Elastic constant C13, elastic constant C33 and Debye temperature of crystals of four elements

UPET 0.3.1 was used to calculate the elastic constant C13, elastic constant C33 and Debye temperature of 15 crystals of four elements with PET-OMat-S, and the results were entered in the table.

```
crystal,C13 (GPa),C33 (GPa),elastic Debye temperature (K)
HfTi2W3N6 (P3m1),203.28,627.17,592.27
Hf3Nb3CN5 (P3m1),196.19,387.20,516.16
ZrTi2WN4 (P-3m1),193.97,543.32,640.14
ZrHfRuN3 (P3m1),193.67,313.31,534.84
VW2CN2 (P3m1),176.02,740.99,610.71
ZrTiNbN3 (I4mm),124.55,417.85,602.76
HfMoCN (P3m1),122.56,672.81,590.71
Co2Cu2AsP (P4mm),121.67,241.71,262.26
AlInB4N6 (P3m1),111.91,671.87,1015.54
SrCoNO2 (P4/mmm),80.92,182.20,423.73
BaFe2AsP (I4mm),51.67,127.80,331.91
Ca3Ag3AsP2 (P-6),38.39,112.59,327.11
LaZnAuBi2 (P3m1),28.46,51.15,147.00
CaMg2AsP (P3m1),25.49,87.86,422.93
Cs2SnPbCl6 (P4/mmm),8.88,48.75,160.48
```

The table showed a tendency for crystals of higher Debye temperature to have a higher elastic constant C33. The tendency did not hold for ZrTi2WN4 and HfMoCN. With a higher Debye temperature (640.14 K against 590.71 K), ZrTi2WN4 nevertheless had the lower elastic constant C33 of the two (543.32 GPa against 672.81 GPa). No crystal in the table exceeded AlInB4N6 in Debye temperature, which came to 1015.54 K, and none fell below LaZnAuBi2, at 147.00 K.